Table of refractive index and band gap for crystals of space group Fm-3m

For each of the 6 crystals of space group Fm-3m below, the refractive index and band gap were calculated with PBEsol, using VASP 6.6.1. The geometries come from an earlier relaxation with PBE.

| crystal | long-wavelength refractive index | band gap (eV) |
|---|---|---|
| Cs2AgAsCl6 | 2.20 | 1.2 |
| Cs2AgSbCl6 | 2.11 | 1.3 |
| Rb2ZrCl6 | 1.68 | 3.6 |
| Cs2ZrCl6 | 1.67 | 3.7 |
| Rb2CaMgF6 | 1.48 | 6.6 |
| K2SiF6 | 1.36 | 7.1 |

Sorted by refractive index, the crystals fall in exactly the reverse order to that obtained when sorted by band gap. The refractive index is highest for Cs2AgAsCl6, at 2.20, and lowest for K2SiF6, at 1.36. Crystals that contain caesium, of which there are 3, have a mean refractive index of 1.99. The rest average 1.51.